Using UPET with PET-OMat-S, we computed the Poisson's ratio, volume per atom, longitudinal speed of sound and shear modulus of 17 crystals of three elements, and the table reports the results.

```
crystal                Poisson's ratio  volume per atom (Å³)  longitudinal speed of sound (km/s)  shear modulus (GPa)
CoNiF4 (Cmmm)                   0.3293                  11.8                                 5.9                 40.3
TiVSi4 (P2/c)                   0.1943                  13.5                                 8.5                118.2
ZnAl3Pt12 (P4/mmm)              0.3481                  15.1                                 4.2                 70.0
Pd4Se7S (R3)                    0.4219                  20.3                                 3.7                 13.0
MnAlCo2 (Pm-3m)                 0.2830                  11.6                                 6.6                 94.2
TaW12Mo (P-1)                   0.2999                  16.3                                 5.0                130.9
BaAl3Cu (I4mm)                  0.2508                  22.2                                 4.7                 31.3
MnFeRh2 (Heusler)               0.3169                  13.9                                 5.7                 82.9
MgCuSn (half-Heusler)           0.3098                  20.2                                 4.4                 29.9
Si14SnC (P-42m)                 0.2379                  19.6                                 7.7                 56.8
Hg4Te3Se (P-43m)                0.3181                  35.4                                 2.7                 14.3
HfTiTe2 (P-62m)                 0.2347                  22.6                                 4.5                 61.6
PdPtSi (half-Heusler)           0.4044                  15.7                                 4.3                 35.2
CdCoF4 (Cmmm)                   0.3585                  14.0                                 5.0                 27.0
CoPd3Ge2 (Amm2)                 0.3718                  15.1                                 4.3                 36.6
NiIrRu2 (P3m1)                  0.2930                  13.4                                 5.6                130.8
TaNbTe8 (P422)                  0.3138                  30.0                                 2.5                 11.7
```

The shear modulus ranges from 11.7 GPa for TaNbTe8 to 130.9 GPa for TaW12Mo. In general, the longitudinal speed of sound is higher where the shear modulus is higher, with some exceptions.

ZnAl3Pt12 runs against this trend. Its shear modulus is higher than that of CdCoF4 (70.0 GPa against 27.0 GPa), yet its longitudinal speed of sound is lower (4.2 km/s against 5.0 km/s). TaW12Mo and Si14SnC also depart from the trend. Although TaW12Mo has the higher shear modulus of the two, 130.9 GPa compared with 56.8 GPa, its longitudinal speed of sound is lower, 5.0 km/s against 7.7 km/s.